Point defects in crystals that contain aluminium: calculated change in volume per atom and distance to the site's neighbours

What follows is a table of 15 point defects in crystals that contain aluminium with their change in volume per atom and distance to the site's neighbours, each value calculated with MACE-MPA-0 in MACE.

```
crystal      crystal structure                      defect  change in volume (%)  mean distance to neighbours (Å)
Al                         fcc  Ag-doped, cell of 36 atoms                 0.132                            2.874
Al4NiPtIrRu               Pmmm  Au-doped, cell of 32 atoms                 0.586                            2.829
Al6CoCu2Ag                P3m1  Cd-doped, cell of 30 atoms                 3.224                            2.791
Al4GaSb5                  Imm2                      10% Te                −0.322                            2.768
Al4Co2AgRu                R-3m  Ni-doped, cell of 32 atoms                 0.334                            2.766
Al3Cu2Ru                  Pmma  Ga-doped, cell of 24 atoms                 0.187                            2.764
TiAl3Mo3                    R3   V-doped, cell of 35 atoms                −0.541                            2.720
Al6Ge5                    R-3c  Ga-doped, cell of 66 atoms                 0.013                            2.644
AlIn4As3P2                 R3m  Hg-doped, cell of 30 atoms                −0.021                            2.637
AlCuHg2S4                  I-4  In-doped, cell of 40 atoms                 0.059                            2.557
Al6InAs2P5                Imm2                      20% Ge                 2.869                            2.536
AlGaInN3                  P3m1  Hg-doped, cell of 36 atoms                 2.815                            2.293
Al4GaN5                    R3m                       20% O                14.424                            2.156
ScAl2N3                     Cm                     16.7% C                 2.417                            2.033
ZnAl2O4                 spinel                    12.5% Si                −1.705                            1.831
```

The largest distance to the site's neighbours belongs to Ag-doped Al and the smallest distance to the site's neighbours belongs to ZnAl2O4 with 12.5% Si, with values of 2.874 Å and 1.831 Å. The change in volume per atom and the distance to the site's neighbours do not seem to be connected in any obvious way here. If you separate out the 3 crystals that contain nitrogen, their mean distance to the site's neighbours is 2.161 Å, against 2.643 Å for the remaining ones.